# Computed values: density and volume per atom of elemental crystals

Calculations with PBE in the unnamed plane-wave code gave the density and volume per atom of 12 elemental crystals. These values are collected in the table.

```
crystal  structure  density (g/cm³)  volume per atom (Å³)
Re            Cmce            19.28                 16.04
Lu            Cmmm             9.44                 30.77
Co             fcc             8.97                 10.91
Sn            Cmme             7.25                 27.21
Sb          P4/mbm             6.17                 32.79
Sb           P-3m1             5.32                 38.00
Sc           P-6m2             3.03                 24.65
Sr             hcp             2.63                 55.32
S            Ia-3d             2.63                 20.27
Be             R32             1.82                  8.20
Be            Pm-3             1.72                  8.69
Rb            Pnma             1.50                 94.74
```

The table shows no clear relation between the volume per atom and the density. Mean atomic mass over volume per atom gives the density. The units are u and Å³. A factor of 1.6605 converts the result to g/cm³. The density ranges from 1.50 g/cm³ for Rb to 19.28 g/cm³ for Re.